**Band gaps of crystals that contain tin**

For 11 crystals that contain tin I computed the band gaps with HSE06@PBE in GPAW, and the results are collected in the table below. The crystal structures were relaxed beforehand with PBEsol. The mean atomic mass does not depend on the calculations at all, as it is fixed by the formula.

\begin{tabular}{lrr}
\hline
crystal & mean atomic mass (u) & band gap (eV) \\
\hline
Si2GeSnO8 (P3) & 31 & 4.8 \\
CaSnO3 (R-3) & 41 & 4.7 \\
Si3SnC4 (Amm2) & 31 & 1.7 \\
Ge2SnO6 (C2/c) & 40 & 4.1 \\
Si8GeSnC10 (Pm) & 27 & 1.9 \\
HfSi2SnO8 (Pm) & 40 & 4.3 \\
Si2Sn (Cm) & 58 & 0.8 \\
SiGeSn2O8 (P3) & 39 & 4.5 \\
Cs4SnS4 (P-43m) & 87 & 3.5 \\
Li2GeSnN2O2 (Pc) & 33 & 3.6 \\
SnSiO4 (Pc) & 35 & 5.0 \\
\hline
\end{tabular}

Comparing the band gap with the mean atomic mass row by row, no consistent pattern shows up. Taking only the 7 crystals that contain oxygen, the average band gap is 4.4 eV, compared with 2.0 eV for those that do not.